**Worked example: band gap, ionisation energy and electron affinity of films with (110) faces**

The table below lists the band gap, ionisation energy and electron affinity of 6 films with (110) faces, all calculated with HSE06@PBE in GPAW. The structures used here were not relaxed with the same method: they had been relaxed with PBE beforehand.

```
crystal,crystal structure,film,band gap (eV),ionisation energy (eV),electron affinity (eV)
NaCl(110),rock salt,8.1 Å,5.60,7.39,1.79
CsAu(110),CsCl type,6.2 Å,2.07,3.93,1.87
MgHfN2(110),I-42d,3.4 Å,2.36,4.75,2.40
HfSiO4(110),I4_1/amd,4.7 Å,5.68,9.11,3.44
Ga2AsP(110),Pmc2_1,6.9 Å,2.01,5.55,3.54
ZnCl2(110),I-42d,10.3 Å,5.11,8.82,3.71
```

- Crystals with a larger band gap mostly have a higher ionisation energy as well, although this is a tendency rather than a strict rule.
- A counterexample is found in NaCl(110) and ZnCl2(110): 5.60 eV against 5.11 eV in band gap, so NaCl(110) has the larger band gap, but 7.39 eV against 8.82 eV in ionisation energy, so its ionisation energy is lower.
- Of the crystals in the table, HfSiO4(110) has the largest band gap, 5.68 eV, and Ga2AsP(110) has the smallest, 2.01 eV.